Calculated change in volume per atom and distance to the site's neighbours of cadmium-doped crystals that contain tin

Below are 6 cadmium-doped crystals that contain tin. For each, the change in volume per atom and distance to the site's neighbours were calculated. The calculations used HSE06 in the unnamed plane-wave code.

| crystal | crystal structure | defect | change in volume (%) | mean distance to neighbours (Å) |
|---|---|---|---|---|
| In2SnBi2 | C2/m | Cd-doped, cell of 30 atoms | -0.3 | 3.0225 |
| AuSn | NiAs type | Cd-doped, cell of 32 atoms | 0.8 | 2.9330 |
| Pd5GeSn | P4/mmm | Cd-doped, cell of 28 atoms | 0.1 | 2.8581 |
| Ag2HgSnTe2Se2 | Fmm2 | Cd-doped, cell of 32 atoms | -0.1 | 2.7809 |
| Ca2SnO4 | Pbam | Cd-doped, cell of 28 atoms | 1.1 | 2.2121 |
| SnO2 | Pbcn | Cd-doped, cell of 24 atoms | 1.6 | 2.1551 |

Cd-doped In2SnBi2 has the largest distance to the site's neighbours in the table, at 3.0225 Å. Cd-doped SnO2 has the smallest, at 2.1551 Å. Crystals with a larger distance to the site's neighbours mostly have a smaller change in volume per atom. Check Cd-doped AuSn and Cd-doped Ag2HgSnTe2Se2 for yourself. Cd-doped AuSn has the larger distance to the site's neighbours (2.9330 Å, against 2.7809 Å for Cd-doped Ag2HgSnTe2Se2), yet its change in volume per atom (0.8 %) is larger than that of Cd-doped Ag2HgSnTe2Se2 (-0.1 %).